For 14 crystals of space group P4mm, the table gives the formation energy, density and mean nearest-neighbour distance. The values come from calculations with PBEsol, carried out in VASP. The column of mean atomic masses is taken from the formulas rather than computed.

<table>
<tr><th>crystal</th><th>formation energy (eV/atom)</th><th>density (g/cm³)</th><th>mean atomic mass (u)</th><th>mean nearest-neighbour distance (Å)</th></tr>
<tr><td>TiNbPb2O6</td><td>-2.264</td><td>8.56</td><td>65.12</td><td>2.14</td></tr>
<tr><td>BaTiS3</td><td>-1.688</td><td>4.30</td><td>56.28</td><td>2.53</td></tr>
<tr><td>KSnO3</td><td>-1.271</td><td>4.13</td><td>41.16</td><td>2.15</td></tr>
<tr><td>Na2Cu2TeSe</td><td>-0.511</td><td>5.18</td><td>63.27</td><td>2.72</td></tr>
<tr><td>YMg2PC</td><td>-0.469</td><td>3.38</td><td>36.10</td><td>2.29</td></tr>
<tr><td>CoPd3Si2Ge2</td><td>-0.432</td><td>8.64</td><td>72.45</td><td>2.46</td></tr>
<tr><td>CaSc2Ge2</td><td>-0.416</td><td>3.11</td><td>55.05</td><td>2.68</td></tr>
<tr><td>MoSiGe</td><td>-0.404</td><td>7.74</td><td>65.55</td><td>2.61</td></tr>
<tr><td>VWSi3Ge</td><td>-0.383</td><td>8.11</td><td>65.28</td><td>2.54</td></tr>
<tr><td>CaSc2Si2</td><td>-0.246</td><td>2.13</td><td>37.23</td><td>2.67</td></tr>
<tr><td>Ge2Sn2Te2SeS</td><td>-0.239</td><td>5.86</td><td>93.61</td><td>2.73</td></tr>
<tr><td>Li2PbSbP</td><td>-0.140</td><td>5.44</td><td>74.76</td><td>2.66</td></tr>
<tr><td>LiGa3Hg3Bi</td><td>-0.062</td><td>9.97</td><td>128.36</td><td>2.88</td></tr>
<tr><td>Zn2Ni2BiAs</td><td>-0.061</td><td>9.62</td><td>88.67</td><td>2.56</td></tr>
</table>

- The density ranges from 2.13 g/cm³ for CaSc2Si2 to 9.97 g/cm³ for LiGa3Hg3Bi.
- On the whole, the crystals with the higher density are also those with the higher mean atomic mass.
- Compare TiNbPb2O6 with Li2PbSbP. The density is 8.56 g/cm³ for TiNbPb2O6 and 5.44 g/cm³ for Li2PbSbP. The mean atomic mass, however, is 65.12 u for TiNbPb2O6 and 74.76 u for Li2PbSbP, so it is lower for TiNbPb2O6.
- Density is mean atomic mass over volume per atom. The atoms of Li2PbSbP are heavier than those of TiNbPb2O6. The volume per atom of Li2PbSbP, at 22.83 Å³, exceeds that of TiNbPb2O6, at 12.64 Å³, by a greater factor. Hence Li2PbSbP is the less dense of the two.
- A further exception appears when CoPd3Si2Ge2 is compared with Ge2Sn2Te2SeS. Here CoPd3Si2Ge2 shows the higher density (8.64 g/cm³ against 5.86 g/cm³). Yet its mean atomic mass of 72.45 u is lower than the 93.61 u found for Ge2Sn2Te2SeS.
- The atoms in Ge2Sn2Te2SeS are heavier than those in CoPd3Si2Ge2. They also occupy more room, 26.55 Å³ per atom against 13.93 Å³. The volume difference is the larger effect, and it makes Ge2Sn2Te2SeS the less dense crystal.